The table below lists the mean nearest-neighbour distance and density of 7 crystals of space group I-4, calculated with SevenNet-0 in SevenNet 0.13.0. The column for mean atomic mass came from the formula alone, not from the calculations.

```
crystal     mean nearest-neighbour distance (Å)  density (g/cm³)  mean atomic mass (u)
MgZnNi4O8                                1.8923            5.197                 32.32
Mg2SiGeAs4                               2.4590            3.758                 56.13
BaSrHfTiO6                               2.1677            6.702                 54.73
AlGaCdTe4                                2.6928            5.092                102.79
AlPO4                                    1.5729            2.080                 20.33
BPO4                                     1.4842            2.654                 17.63
GaPO4                                    1.5953            2.898                 27.45
```

At the top of the range for density was BaSrHfTiO6 with 6.702 g/cm³. At the bottom was AlPO4 with 2.080 g/cm³. As a tendency, a larger mean nearest-neighbour distance went with a higher density in this table. Comparing Mg2SiGeAs4 with MgZnNi4O8 gave an exception. Mg2SiGeAs4 had a larger mean nearest-neighbour distance, 2.4590 Å against 1.8923 Å, and still a density that was lower, 3.758 g/cm³ against 5.197 g/cm³. For the 3 crystals that contain phosphorus, the mean density came to 2.544 g/cm³, compared with 5.187 g/cm³ for the others.